For 7 crystals of space group I4_1md, the density, lattice parameter a and formation energy were calculated with rev-vdW-DF2, using CP2K. The values are given in the table below.

| crystal | density (g/cm³) | a (Å) | formation energy (eV/atom) |
|---|---|---|---|
| LaAlPb | 7.3 | 4.587 | −0.368 |
| TaAs | 12.1 | 3.462 | −0.504 |
| MoAs | 8.5 | 3.376 | −0.092 |
| NbAs | 7.8 | 3.487 | −0.639 |
| WAs | 13.0 | 3.380 | 0.250 |
| LaAlSi | 4.7 | 4.325 | −0.703 |
| LaAlGe | 5.6 | 4.381 | −0.731 |

A higher density tends to go with a smaller lattice parameter a in this table. An exception is found in LaAlPb and LaAlSi: LaAlPb has the higher density of the two (7.3 g/cm³ against 4.7 g/cm³), yet its lattice parameter a is larger than that of LaAlSi (4.587 Å against 4.325 Å).